The density of states near the Fermi level and Fermi velocity were calculated for 9 crystals that contain boron. The method is PW91. The program is Elk 10.4.9. The structures come from an earlier relaxation with PBEsol.

| crystal | DOS within 0.2 eV of the Fermi level (states/eV per atom) | mean Fermi velocity (×10⁵ m/s) |
|---|---|---|
| ScBN2 (P4/mmm) | 0.162 | 4.671 |
| MoB (Cmcm) | 0.445 | 5.842 |
| BP (rock salt) | 0.370 | 11.120 |
| BP (WC type) | 0.312 | 14.161 |
| BP (NiAs type) | 0.264 | 10.421 |
| TaB (Cmcm) | 0.207 | 6.607 |
| YB2 (P6/mmm) | 0.321 | 6.025 |
| WB (Cmcm) | 0.397 | 6.709 |
| NbB (Cmcm) | 0.236 | 5.949 |

No clear tendency connects the Fermi velocity with the density of states near the Fermi level in these crystals. For MoB, the Fermi velocity is 5.842 ×10⁵ m/s and the density of states near the Fermi level is 0.445 states/eV per atom. For NbB, they are 5.949 ×10⁵ m/s and 0.236 states/eV per atom. So the Fermi velocity matches closely, but the density of states near the Fermi level clearly differs.